I've put the band gaps of 10 crystals that contain aluminium into the table below. The figures come from MS2 calculations run in VASP 6.6.1. For the geometries, I used structures that had been relaxed with PBEsol beforehand. The mean atomic mass isn't a calculated result, of course: it follows directly from the formula.

| crystal | band gap (eV) | mean atomic mass (u) |
|---|---|---|
| Al3NiPtIr (P4mm) | 0.0 | 87.8 |
| AlBBiAs (R3m) | 0.5 | 80.4 |
| AlIn4AsP4 (R3m) | 1.0 | 68.5 |
| Y4AlGaIn4N10 (P2/m) | 1.5 | 52.6 |
| Sc2AlBiO6 (R3) | 2.8 | 42.2 |
| ScAlGa2O6 (R3) | 4.3 | 30.7 |
| YAl3N4 (Pmmm) | 1.9 | 28.2 |
| Sc4AlN5 (I4/m) | 0.6 | 27.7 |
| AlHS2 (Pnma) | 3.5 | 23.0 |
| AlBN2 (P3m1) | 4.5 | 16.5 |

The band gap is largest for AlBN2, at 4.5 eV, and smallest for Al3NiPtIr, at 0.0 eV. The table suggests that the mean atomic mass tends to be lower in crystals whose band gap is larger, at least as a rule. The trend breaks down for Sc2AlBiO6 and Sc4AlN5. Although Sc2AlBiO6 has the larger band gap of the two (2.8 eV and 0.6 eV), its mean atomic mass is higher than that of Sc4AlN5 (42.2 u and 27.7 u).

Bear in mind that these calculations say nothing about whether every one of these crystals can be made. Some are known only as predictions.